We calculate the density, mean nearest-neighbour distance and band gap of 8 crystals that contain oxygen with r2SCAN, using the unnamed code, and collect the values in the table below.

```json
[
  {"crystal": "LiInW2O6", "structure": "Fm-3m", "density (g/cm³)": 8.1, "mean nearest-neighbour distance (Å)": 2.1231, "band gap (eV)": 0.00},
  {"crystal": "Y6O", "structure": "P-31m", "density (g/cm³)": 4.7, "mean nearest-neighbour distance (Å)": 2.4476, "band gap (eV)": 0.00},
  {"crystal": "ZrNbO4", "structure": "P4/mmm", "density (g/cm³)": 6.5, "mean nearest-neighbour distance (Å)": 2.1685, "band gap (eV)": 0.00},
  {"crystal": "BaNb3O6", "structure": "R3m", "density (g/cm³)": 6.8, "mean nearest-neighbour distance (Å)": 2.1276, "band gap (eV)": 0.00},
  {"crystal": "Zn5CdO6", "structure": "R32", "density (g/cm³)": 6.2, "mean nearest-neighbour distance (Å)": 1.9876, "band gap (eV)": 1.07},
  {"crystal": "CaFe2Si4O12", "structure": "C2", "density (g/cm³)": 3.5, "mean nearest-neighbour distance (Å)": 1.6913, "band gap (eV)": 1.89},
  {"crystal": "Ba3SiO5", "structure": "I4/mcm", "density (g/cm³)": 5.8, "mean nearest-neighbour distance (Å)": 2.1156, "band gap (eV)": 4.01},
  {"crystal": "CaLi2SiO4", "structure": "I-42m", "density (g/cm³)": 3.0, "mean nearest-neighbour distance (Å)": 1.8115, "band gap (eV)": 6.22}
]
```

LiInW2O6 and Ba3SiO5 have nearly the same mean nearest-neighbour distance (2.1231 Å and 2.1156 Å) but clearly different values of the band gap (0.00 eV and 4.01 eV). Ranking the crystals by mean nearest-neighbour distance and by band gap gives broadly opposite orders, with a larger mean nearest-neighbour distance usually meaning a smaller band gap. Counter to this tendency, the band gap of Ba3SiO5 (4.01 eV) is larger than that of Zn5CdO6 (1.07 eV), even though the mean nearest-neighbour distance of Ba3SiO5 is larger (2.1156 Å vs 1.9876 Å). The 3 crystals that contain silicon have a mean band gap of 4.04 eV, the others a mean of 0.21 eV.